## Table of change in volume per atom and distance to the site's neighbours for point defects in crystals that contain nitrogen

Calculated values of change in volume per atom and distance to the site's neighbours for 13 point defects in crystals that contain nitrogen follow. Method: PET-OMat-S, program: UPET.

```
crystal   crystal structure                                                             defect  change in volume (%)  mean distance to neighbours (Å)
SrZnNF               P4/nmm                                                           12.5% La                 -0.83                           2.4414
Si3N4                 I-43d                                                           8.33% In                  4.96                           2.0846
Al2GaN3              P6_3mc                                                            5.56% C                  0.88                           1.9438
ScN                  I4/mmm   C-doped, −1% biaxial strain in the (001) plane, cell of 32 atoms                  0.37                           2.2495
Si3Ge3N8                 Cc                                          O-doped, cell of 28 atoms                  0.20                           1.9018
Al6C3N2                R-3m                                         Fe-doped, cell of 44 atoms                 -0.87                           1.8838
Si5GeN8                  Pm                                                            6.25% C                  1.21                           1.8066
ScGaN2                 R-3m                                         Cd-doped, cell of 28 atoms                  1.27                           2.3401
GeSn5N8               F-43m                                                              5% Sb                 -0.13                           2.0375
GaAlN2                 P3m1  C-doped, −2% biaxial strain in the (0001) plane, cell of 36 atoms                  0.43                           1.9166
Ge3N4                  P31c                                         Al-doped, cell of 28 atoms                  0.11                           1.8677
Hf4C3N                 R-3m                 6.25% Zr, −0.5% biaxial strain in the (0001) plane                  0.16                           2.3363
Ta2NbN3                  P3                                         Sb-doped, cell of 36 atoms                  1.13                           2.2047
```

No clear relation between change in volume per atom and distance to the site's neighbours appears in this table. The distance to the site's neighbours is largest for SrZnNF with 12.5% La at 2.4414 Å and smallest for Si5GeN8 with 6.25% C at 1.8066 Å.